### Table of mean nearest-neighbour distances for crystals with the Heusler structure

The table lists the mean nearest-neighbour distances of 9 crystals with the Heusler structure, calculated with PBE in VASP. Mean atomic masses follow directly from the formulas and are not calculation results.

```
crystal  mean atomic mass (u)  mean nearest-neighbour distance (Å)
AlFeCo2                  50.2                                 2.47
ZnAl2Pd                  56.4                                 2.69
MnGaNi2                  60.5                                 2.51
Li2CdSn                  61.2                                 2.92
MnInNi2                  71.8                                 2.62
MnTlNi2                  94.2                                 2.66
LaMgAg2                  94.7                                 3.15
TiTaRu2                 107.7                                 2.71
BaSrCd2                 112.4                                 3.61
```

The mean nearest-neighbour distance is usually larger where the mean atomic mass is higher. Exceptions exist. One is MnInNi2, whose mean atomic mass of 71.8 u is higher than the 56.4 u of ZnAl2Pd, while its mean nearest-neighbour distance of 2.62 Å is smaller than the 2.69 Å of ZnAl2Pd. A further departure occurs for MnTlNi2 and Li2CdSn: although MnTlNi2 has a higher mean atomic mass (94.2 u versus 61.2 u), its mean nearest-neighbour distance (2.66 Å) is smaller than that of Li2CdSn (2.92 Å). Going down the group, the mean nearest-neighbour distance rises at each step: MnGaNi2 2.51 Å, MnInNi2 2.62 Å, MnTlNi2 2.66 Å.